Calculated minimum direct gap and density for crystals of two elements

Collected here are 19 crystals of two elements together with their minimum direct gap and density, as calculated in GPAW 26.7.0 with r2SCAN+D3(BJ).

| crystal | structure | minimum direct gap (eV) | density (g/cm³) |
|---|---|---|---|
| AuI | P4_2/ncm | 2.00 | 8.3 |
| GaN | NiAs type | 2.31 | 7.2 |
| HgBr2 | P4_2/nmc | 1.75 | 6.0 |
| InTe | R3m | 0.77 | 5.7 |
| TeI | Aea2 | 1.30 | 5.6 |
| SeI2 | rutile | 1.17 | 4.4 |
| MgSe | rock salt | 3.59 | 4.3 |
| PI3 | P6_3 | 2.23 | 4.2 |
| BaCl2 | P-62m | 5.06 | 4.0 |
| SnS2 | I-42d | 2.24 | 3.7 |
| SiSe2 | Ibam | 2.25 | 3.7 |
| AsS | C2/c | 2.04 | 3.6 |
| AlSe | P6_3mc | 2.69 | 3.5 |
| NaBr | rock salt | 5.08 | 3.3 |
| Rb2Se | antifluorite | 2.57 | 3.3 |
| AlF3 | ReO3 type | 9.41 | 3.0 |
| YCl3 | C2/m | 5.12 | 2.7 |
| SiS2 | P4_2/nmc | 2.32 | 2.5 |
| SiS2 | I-42d | 3.50 | 2.4 |

The density and the minimum direct gap largely run against each other: a higher density usually comes with a smaller minimum direct gap. Not every pair fits, however. Compared with AsS, MgSe has the higher density, 4.3 g/cm³ against 3.6 g/cm³, and still its minimum direct gap of 3.59 eV is larger than the 2.04 eV of AsS.